The net spin moment per atom and work function given here for 9 single layers were obtained by calculation, using PBEsol as implemented in VASP.

```
crystal,net moment per atom (μB),work function (eV)
Hf2VSnS8,0.08,5.90
V3SnS8,0.22,5.64
NiPd5Br2,0.33,5.03
CoI2,0.33,4.51
NbCrSe2S2,0.39,5.30
LaNdCl4,0.69,3.86
LaNdBr4,0.70,3.84
LaNdI4,0.70,3.84
MnFeI4,1.50,5.02
```

MnFeI4 has the largest net spin moment per atom in this set, 1.50 μB, while Hf2VSnS8 has the smallest, 0.08 μB. Crystals with a larger net spin moment per atom mostly have a smaller work function, though not in every case.

Compare MnFeI4 with LaNdCl4. Although MnFeI4 has the larger net spin moment per atom (1.50 μB, against 0.69 μB for LaNdCl4), its work function of 5.02 eV is larger than the 3.86 eV of LaNdCl4. The 3 crystals that contain sulfur have a mean net spin moment per atom of 0.23 μB, and the others one of 0.71 μB.